The band gap, volume per atom and density given here for 9 crystals that contain gallium are calculated values (SCAN, VASP). The mean atomic mass in the table is determined by the composition alone and is not an output of the calculations.

| crystal | structure | band gap (eV) | volume per atom (Å³) | mean atomic mass (u) | density (g/cm³) |
|---|---|---|---|---|---|
| Ga4In2As3P3 | Cm | 0.82 | 23.1 | 69 | 4.94 |
| TiGa2 | P6/mmm | 0.00 | 15.3 | 62 | 6.77 |
| GaAlAs2 | P4/mmm | 0.00 | 18.5 | 62 | 5.54 |
| Al3Ga4As6P | R3m | 1.10 | 22.4 | 60 | 4.45 |
| LuGaO3 | R3m | 1.85 | 12.6 | 59 | 7.73 |
| Ga4InP5 | R3m | 1.46 | 21.2 | 55 | 4.29 |
| Sc3Al3Ga2Ru | P-62m | 0.00 | 17.4 | 51 | 4.83 |
| Ga3InN4 | Pm | 1.27 | 12.4 | 48 | 6.38 |
| AlGa3In2N6 | Cm | 1.35 | 12.5 | 46 | 6.08 |

The volume per atom tends to decrease as the density increases: crystals whose density is higher mostly have a smaller volume per atom. Compared with Ga4InP5, Ga4In2As3P3 has a higher density (4.94 g/cm³ against 4.29 g/cm³) and nevertheless a larger volume per atom (23.1 Å³ against 21.2 Å³). The mean atomic mass is 69 u for Ga4In2As3P3 and 55 u for Ga4InP5. This difference outweighs the larger volume per atom of Ga4In2As3P3, which is therefore the denser of the two. Among the listed crystals, the volume per atom is largest for Ga4In2As3P3 (23.1 Å³) and smallest for Ga3InN4 (12.4 Å³). A mean volume per atom of 22.2 Å³ is found for the 3 crystals that contain phosphorus, and one of 14.8 Å³ for the rest.